The following table reports calculated formation energy, density, band gap and effective hole mass for 8 crystals of space group P-43m, obtained with LDA in SIESTA 5.4.2.

| crystal | formation energy (eV/atom) | density (g/cm³) | band gap (eV) | hole mass (mₑ) |
|---|---|---|---|---|
| Ti4PdPt3Sn4 | -0.7738 | 9.9 | 0.8 | 0.801 |
| Ti4PdPt3Ge4 | -0.8211 | 9.6 | 0.9 | 0.690 |
| Ti4PdPt3Si4 | -0.9188 | 8.5 | 0.9 | 0.803 |
| Tl4SnS4 | -0.4081 | 7.1 | 0.7 | 0.356 |
| Cu4BrCl3 | -0.5047 | 4.9 | 1.0 | 0.742 |
| Y2Mg3As4 | -0.7626 | 3.6 | 1.2 | 0.444 |
| NaLi7Se4 | -1.2821 | 3.0 | 3.2 | 0.609 |
| Li3TaS4 | -1.2328 | 2.6 | 3.0 | 1.742 |

The band gap ranges from 0.7 eV for Tl4SnS4 to 3.2 eV for NaLi7Se4. The density and the band gap are inversely correlated: where the density is higher, the band gap is usually smaller. This trend is not without exceptions. Ti4PdPt3Ge4 has a higher density than Tl4SnS4 (9.6 g/cm³ against 7.1 g/cm³), yet its band gap is larger (0.9 eV against 0.7 eV).

Band gaps calculated with LDA are usually smaller than measured ones. Volumes calculated with LDA usually fall below measured values by a small margin, and the densities are correspondingly slightly too high.